The values in the table come from r2SCAN calculations in VASP and give the band gap and electron affinity of 13 films with (11-20) faces. A relaxation with PBE provides the crystal structures used here.

| crystal | crystal structure | film | band gap (eV) | electron affinity (eV) |
|---|---|---|---|---|
| AlGaSbAs(11-20) | P3m1 | 8.4 Å | 1.28 | 3.97 |
| MgZn2HgO4(11-20) | P3m1 | 8.4 Å | 1.02 | 4.86 |
| TaSiC2(11-20) | R3m | 6.4 Å | 0.31 | 4.04 |
| ScAlN2(11-20) | P3m1 | 10.0 Å | 2.60 | 1.81 |
| Si3Sn(11-20) | R3m | 8.1 Å, H-capped | 1.39 | 3.44 |
| Mg2SeS(11-20) | R3m | 6.2 Å | 3.30 | 2.90 |
| Al2AsP(11-20) | R3m | 11.9 Å | 1.44 | 4.33 |
| InAlN2(11-20) | P3m1 | 8.3 Å | 1.28 | 4.16 |
| Al2CS(11-20) | R3m | 6.9 Å | 1.42 | 3.56 |
| GaInAs2(11-20) | P3m1 | 8.4 Å | 1.42 | 3.94 |
| ScTlS2(11-20) | P6_3/mmc | 9.5 Å | 1.76 | 2.68 |
| Ca2Zn2SeS3(11-20) | P3m1 | 10.4 Å | 2.74 | 2.53 |
| GeSn(11-20) | R-3m | 4.4 Å, H-capped | 1.62 | 3.52 |

The band gap and the electron affinity largely run against each other: a larger band gap usually comes with a smaller electron affinity. The tendency does not hold for Al2AsP(11-20) and AlGaSbAs(11-20). With 1.44 eV against 1.28 eV, Al2AsP(11-20) has the larger band gap, yet its electron affinity is larger: 4.33 eV against 3.97 eV. Mg2SeS(11-20) has the largest band gap in the table, 3.30 eV, and TaSiC2(11-20) has the smallest, 0.31 eV. The 4 crystals that contain sulfur have a mean band gap of 2.31 eV, the others a mean of 1.37 eV.